### Crystals of four elements, calculated minimum optical phonon frequency, transverse speed of sound, Poisson's ratio and elastic constant C33

For 17 crystals of four elements we have calculated the minimum optical phonon frequency, transverse speed of sound, Poisson's ratio and elastic constant C33 with PET-OMAD-S, and the runs were done in UPET. The results are tabulated below.

```
crystal            min. optical phonon at Γ (cm⁻¹)  transverse speed of sound (km/s)  Poisson's ratio  C33 (GPa)
SrHfSb2Te2 (P4mm)                               53                              1.79           0.2863         56
Ga5InAs5N (P3m1)                                34                              1.98           0.3578        142
Y3Sc2InSb6 (P3m1)                               38                              2.09           0.3120         86
GaCuSiSe4 (I-4)                                 72                              2.31           0.2459         68
In3BAs2P2 (R3m)                                 33                              2.34           0.3198        148
MgZn2CdS4 (I-42m)                               73                              2.48           0.3402         89
Ga3SbAsP (P3m1)                                 47                              2.58           0.2682        128
TiAl7Rh3W (P312)                                72                              2.96           0.3162        268
SrGaSiH (P3m1)                                 129                              3.00           0.2032         62
TaVMoC2 (R3m)                                   89                              3.24           0.3143        418
Hf2NbMoN4 (P-6m2)                               83                              3.35           0.2941        457
HfNbCN (P4/mmm)                                160                              3.75           0.2559        628
Y6ScGaN8 (R-3m)                                 50                              3.88           0.2760        322
ZrTaNb2N4 (P-6m2)                              105                              3.97           0.2654        491
Ta2WMoN4 (P3m1)                                101                              3.98           0.2297        720
HfTiNbC3 (I4mm)                                150                              4.35           0.2282        562
Zr2MoC2N (P3m1)                                128                              4.41           0.2583        411
```

Where the minimum optical phonon frequency is higher, the Poisson's ratio is mostly lower, though not in every case. It does not hold for MgZn2CdS4 against Ga3SbAsP: minimum optical phonon frequency 73 cm⁻¹ against 47 cm⁻¹, but Poisson's ratio 0.3402 against 0.2682, so the Poisson's ratio of MgZn2CdS4 is higher.